Here are 14 films that contain hafnium, and for each one we've got the mean nearest-neighbour distance and work function, computed with PBE using GPAW 26.7.0.

```
crystal,crystal structure,film,mean nearest-neighbour distance (Å),work function (eV)
Hf2NiRu(110),Heusler,9.1 Å,2.6929,4.01
HfVGe(001),I4/mmm,14.4 Å,2.6540,3.17
HfTi2Si3(010),–,"13 Å, Hf at the surface",2.6394,3.38
HfPtSi(010),Pnma,5.9 Å,2.5370,4.52
Zr2HfTiSi4(100),–,"8 Å, Hf at the surface",2.5284,3.54
HfN(001),rock salt,11.4 Å,2.2311,2.29
HfTaNbC3(001),–,"10 Å, Nb at the surface",2.2159,4.14
HfTaWC3(001),–,"10 Å, W at the surface",2.1888,4.69
HfNbCN(11-20),R3m,4.8 Å,2.1628,3.69
Hf2Ta4V3C9(001),–,"14 Å, Hf at the surface",2.1438,3.35
Hf5Nb3V2C10(11-20),–,"8 Å, V at the surface",2.1277,3.81
HfTi2N3(010),Immm,4.4 Å,2.1119,2.66
ZrHf3O8(010),Cmmm,3.5 Å,2.0602,5.80
HfWO4(100),I-4m2,8.1 Å,1.9618,3.45
```

The range of mean nearest-neighbour distance runs from 1.9618 Å for HfWO4(100) up to 2.6929 Å for Hf2NiRu(110). Between work function and mean nearest-neighbour distance there's no clear relation in this table.